# Calculated band gaps of crystals that contain sodium

These are calculated values, not measured ones: band gaps for 9 crystals that contain sodium, computed with PBE+D3 using GPAW 26.7.0. These runs start from structures that had already been relaxed with r2SCAN. The mean atomic mass follows from the formula alone and was not computed. PBE+D3 band gaps are usually smaller than measured values.

| crystal | structure | mean atomic mass (u) | band gap (eV) |
|---|---|---|---|
| NaNO2 | Imm2 | 17 | 2.41 |
| NaCuH2S2 | Pccm | 25 | 1.67 |
| NaCuO2 | Cmc2_1 | 30 | 1.04 |
| NaCuO2 | P4/mmm | 30 | 0.00 |
| NaCuO2 | Cmcm | 30 | 0.43 |
| NaBe2Ge2 | P4/nmm | 37 | 0.00 |
| Na3SbSeS3 | R3m | 46 | 1.78 |
| Na3Sb | P6_3/mmc | 48 | 0.46 |
| NaBr | rock salt | 51 | 4.17 |

In this table the mean atomic mass and the band gap show no clear relation.